This brief records the effective electron mass, band gap, formation energy and volume per atom calculated for 13 crystals that contain bismuth. All values came from PBEsol calculations run in VASP.

```
crystal       structure  electron mass (mₑ)  band gap (eV)  formation energy (eV/atom)  volume per atom (Å³)
Al4Bi2SbP         I-42m                0.26            0.5                      -0.076                  27.9
K4CdBi2            R-3m                0.17            0.4                      -0.344                  45.7
Al2Ga2Bi2Se9       Pbam                0.14            0.5                      -0.452                  26.8
NaBiTe2        I4_1/amd                0.06            0.4                      -0.478                  31.5
Ga2BiSe4         P4/nnc                0.28            1.8                      -0.518                  26.6
CuBiO2             Pnma                0.83            0.5                      -0.769                  14.3
K2BiSbS4           C2/m                0.24            1.0                      -0.774                  26.0
CuBiO2             Immm                0.36            0.6                      -0.910                  16.3
BaCa2PbBiSbS       I4mm                0.28            0.3                      -1.025                  32.9
YCu3Bi2O6          C2/m                1.66            1.6                      -1.410                  16.3
Li6BiSbO8            P2                0.64            2.0                      -1.790                   9.9
Al2Ga3Bi3O12         R3                1.72            2.0                      -1.902                  12.4
Lu2YBiO6         P4/mmm                0.58            0.4                      -2.542                  14.3
```

The volume per atom mostly fell as the effective electron mass rose across the table. An exception appeared between BaCa2PbBiSbS and Al2Ga2Bi2Se9. The effective electron mass was 0.28 mₑ for BaCa2PbBiSbS and 0.14 mₑ for Al2Ga2Bi2Se9, but the volume per atom was 32.9 Å³ and 26.8 Å³, so the volume per atom of BaCa2PbBiSbS was larger.

Of all entries, Al2Ga3Bi3O12 gave the largest effective electron mass (1.72 mₑ) and NaBiTe2 the smallest (0.06 mₑ). Averaged over the 6 crystals that contain oxygen, the effective electron mass was 0.96 mₑ, against 0.20 mₑ for the rest.